Calculated minimum direct gaps of crystals of space group I-4 that contain oxygen

For 14 crystals of space group I-4 that contain oxygen I ran PBEsol calculations in CP2K. The table shows the resulting minimum direct gaps. For the structures I used r2SCAN relaxations done in advance, with a different method from the one used here. The mean atomic mass column comes straight from the chemical formula, not from the calculations.

```
crystal	minimum direct gap (eV)	mean atomic mass (u)
BaZrHfPbO6	3.4	71
BaZrHfSnO6	2.7	62
NaLaHfSnO6	4.0	56
Hf2NbGaO8	3.3	54
Hf2NbAlO8	3.2	50
Hf2SiGeO8	4.7	49
ZrHfGe2O8	4.2	45
ZrHfTiGeO8	3.5	43
Zr2GeSnO8	3.7	42
SiGeSn2O8	1.7	39
Zr2TiGeO8	3.4	36
SnSiO4	3.7	35
Zr2SiGeO8	4.3	34
Ti2SiGeO8	2.6	27
```

I can't see any clear relation between the minimum direct gap and the mean atomic mass in this table.